**Crystals of space group R-3, calculated maximum zone-centre phonon frequency without LO shift and lattice parameter a**

For 7 crystals of space group R-3, the maximum zone-centre phonon frequency without LO shift and lattice parameter a were calculated with rigid-ion Morse in LAMMPS and are given in the table.

```
crystal,"max. phonon at Γ, no LO shift (cm⁻¹)",a (Å)
ZnSiO3,922.37,4.796
MnSiO3,902.66,4.886
CrFeO3,850.60,4.978
ScAlO3,844.05,5.019
ZrNiO3,789.13,5.352
CoSnO3,744.35,5.285
MnSnO3,733.89,5.364
```

The highest maximum zone-centre phonon frequency without LO shift in the table belongs to ZnSiO3 (922.37 cm⁻¹), the lowest to MnSnO3 (733.89 cm⁻¹). Maximum zone-centre phonon frequency without LO shift and lattice parameter a tend to move in opposite directions in this table. ZrNiO3 goes against this: its maximum zone-centre phonon frequency without LO shift is higher than that of CoSnO3 (789.13 cm⁻¹ against 744.35 cm⁻¹), yet its lattice parameter a is larger (5.352 Å against 5.285 Å).